Crystals that contain magnesium compared by elastic constant C44, band gap and elastic constant C13

The rows hold 17 crystals that contain magnesium. Their elastic constant C44, band gap and elastic constant C13 are calculated values, obtained with PBEsol in the unnamed code. The mean atomic mass is not a calculated result. It follows from the formula.

| crystal | structure | C44 (GPa) | mean atomic mass (u) | band gap (eV) | C13 (GPa) |
|---|---|---|---|---|---|
| MgSnO3 | R32 | 79.3 | 38 | 2.30 | 94.48 |
| MgZn4O5 | I-4 | 66.0 | 37 | 1.12 | 126.35 |
| MgBi2O6 | P4_2/mnm | 63.2 | 60 | 0.00 | 99.27 |
| MgHfF6 | R-3 | 58.9 | 40 | 7.58 | 45.29 |
| LaMgBN | P4/nmm | 58.1 | 47 | 0.00 | 39.75 |
| Mg4Si3SnN8 | P3m1 | 57.8 | 26 | 0.86 | 75.85 |
| MgCu4P2 | P4_2/mnm | 53.3 | 49 | 0.00 | 96.15 |
| BaMgGa3 | I-4m2 | 45.5 | 74 | 0.00 | 32.12 |
| MgSn2P2 | R-3m | 38.7 | 65 | 0.00 | 37.72 |
| MgSn2Sb2 | R-3m | 29.3 | 101 | 0.00 | 33.67 |
| MgTe | NiAs type | 20.8 | 76 | 0.84 | 28.54 |
| MgSn3C4N8 | R-3m | 20.3 | 34 | 0.69 | 60.16 |
| MgZn3Se4 | P3m1 | 18.4 | 67 | 1.41 | 37.02 |
| Mg3Zn2CdSe6 | P31m | 14.8 | 66 | 1.49 | 36.56 |
| Mg2ZnCdSe4 | P3m1 | 13.6 | 68 | 1.26 | 36.71 |
| Mg4Zn3CdTe8 | R3m | 12.6 | 89 | 1.27 | 27.02 |
| Mg2Cd2TeSe3 | R3m | 12.1 | 80 | 0.78 | 32.06 |

The elastic constant C13 ranges from 27.02 GPa for Mg4Zn3CdTe8 to 126.35 GPa for MgZn4O5. Where the mean atomic mass is higher, the elastic constant C13 is mostly lower. Exceptions exist. Take MgBi2O6: its mean atomic mass, 60 u, is higher than that of MgSn3C4N8, 34 u. Yet its elastic constant C13, 99.27 GPa, is higher than that of MgSn3C4N8, 60.16 GPa. The mean elastic constant C13 is 106.70 GPa for the 3 crystals that contain oxygen, and 44.19 GPa for the rest. PBEsol usually gives band gaps below the measured values. These calculations do not show whether all of these crystals can be made. Some exist only on paper.